# Transverse speed of sound and density of states near the Fermi level in crystals of the Cu3Au type, calculated values

We tabulate the transverse speed of sound and density of states near the Fermi level for 7 crystals of the Cu3Au type. Every entry was calculated. The method is PBE, and the program is VASP.

<table>
<tr><th>crystal</th><th>transverse speed of sound (km/s)</th><th>DOS within 0.2 eV of the Fermi level (states/eV per atom)</th></tr>
<tr><td>MnPt3</td><td>2.289</td><td>0.81</td></tr>
<tr><td>MnPd3</td><td>2.364</td><td>0.96</td></tr>
<tr><td>CoPd3</td><td>2.449</td><td>1.62</td></tr>
<tr><td>YGa3</td><td>2.450</td><td>0.41</td></tr>
<tr><td>ScIr3</td><td>2.606</td><td>1.06</td></tr>
<tr><td>Al3Rh</td><td>2.938</td><td>0.33</td></tr>
<tr><td>MnNi3</td><td>3.265</td><td>1.01</td></tr>
</table>

Knowing the density of states near the Fermi level does not help to predict the transverse speed of sound for these crystals. The highest transverse speed of sound belongs to MnNi3, with 3.265 km/s. The lowest belongs to MnPt3, with 2.289 km/s. The series MnNi3 3.265 km/s, MnPd3 2.364 km/s, MnPt3 2.289 km/s replaces one element by the next in its group. Each step lowers the transverse speed of sound.